## A table of computed distance to the site's neighbours and change in volume per atom for tin-doped crystals

This table gives computed distance to the site's neighbours and change in volume per atom for 12 tin-doped crystals. The calculations used PET-MAD-S 1.6 as implemented in UPET 0.3.1.

\begin{tabular}{lrrrr}
\hline
crystal & crystal structure & defect & mean distance to neighbours (Å) & change in volume (\%) \\
\hline
YSc2InN4 & I4/mmm & Sn-doped, cell of 32 atoms & 2.3049 & 0.34 \\
Zn2Si2As3P & C2 & Sn-doped, cell of 48 atoms & 2.5517 & 1.42 \\
GaAlAs2 & R3m & Sn-doped, cell of 28 atoms & 2.5744 & 1.87 \\
SrCuSb & P6\_3/mmc & Sn-doped, cell of 24 atoms & 2.5842 & 0.41 \\
SiGe & Iba2 & Sn-doped, cell of 32 atoms & 2.5989 & 1.57 \\
AlGaAsN & R3m & Sn-doped, cell of 28 atoms & 2.6009 & 3.83 \\
In2SbAs & P-4m2 & Sn-doped, cell of 32 atoms & 2.7449 & 0.41 \\
AlGa3Sb4 & Cm & Sn-doped, cell of 32 atoms & 2.8153 & 1.46 \\
InAlSb2 & P3m1 & Sn-doped, −1.2\% biaxial strain in the (0001) plane, cell of 36 atoms & 2.8497 & 0.52 \\
TaSiGe & P3\_212 & Sn-doped, cell of 27 atoms & 2.8762 & 3.10 \\
GaAg2 & P-62m & Sn-doped, cell of 27 atoms & 2.9237 & 2.23 \\
ThSb2 & Cmme & Sn-doped, +1.5\% biaxial strain in the (110) plane, cell of 24 atoms & 3.2973 & 0.19 \\
\hline
\end{tabular}

The change in volume per atom and the distance to the site's neighbours show no clear relation in this table. The 5 crystals that contain antimony have a mean change in volume per atom of 0.60 %. The remaining crystals average 2.05 %. The change in volume per atom spans from 0.19 % for Sn-doped ThSb2 to 3.83 % for Sn-doped AlGaAsN.